**Table of formation energy and volume per atom for crystals of space group Cm that contain selenium**

Table below has 10 crystals of space group Cm that contain selenium. Columns: formation energy and volume per atom. All values calculated with PBEsol in GPAW 26.7.0.

| crystal | formation energy (eV/atom) | volume per atom (Å³) |
|---|---|---|
| Sr2Sn2Te3Se3 | -0.78 | 31.33 |
| Cd2Pb3TeSe4 | -0.45 | 26.77 |
| Fe3Ni3Se4 | -0.07 | 15.71 |
| Ge3Sn2Se2S3 | -0.33 | 22.47 |
| Ba2Sn2Te3Se3 | -0.80 | 33.54 |
| Mg2Cd6Te3Se4S | -0.62 | 29.31 |
| Ca2Sn2Te3Se3 | -0.74 | 29.49 |
| Ge2Sn2SeS3 | -0.36 | 21.99 |
| Ge3SnSe4 | -0.30 | 22.84 |
| Ca2Si2Te3Se3 | -0.61 | 26.51 |

Formation energy and volume per atom tend to move in opposite directions here. There are exceptions. Compare Ge3SnSe4 and Ge2Sn2SeS3. Ge3SnSe4 has the higher formation energy, -0.30 eV/atom against -0.36 eV/atom. But its volume per atom is larger, 22.84 Å³ against 21.99 Å³. Average volume per atom: 29.49 Å³ over the 6 crystals that contain tellurium, 20.75 Å³ over all others. Volume per atom along one group of the periodic table: Ca2Sn2Te3Se3 29.49 Å³, Sr2Sn2Te3Se3 31.33 Å³, Ba2Sn2Te3Se3 33.54 Å³. Steady rise. The volume per atom of Ba2Sn2Te3Se3 is the largest here, 33.54 Å³. That of Fe3Ni3Se4 is the smallest, 15.71 Å³.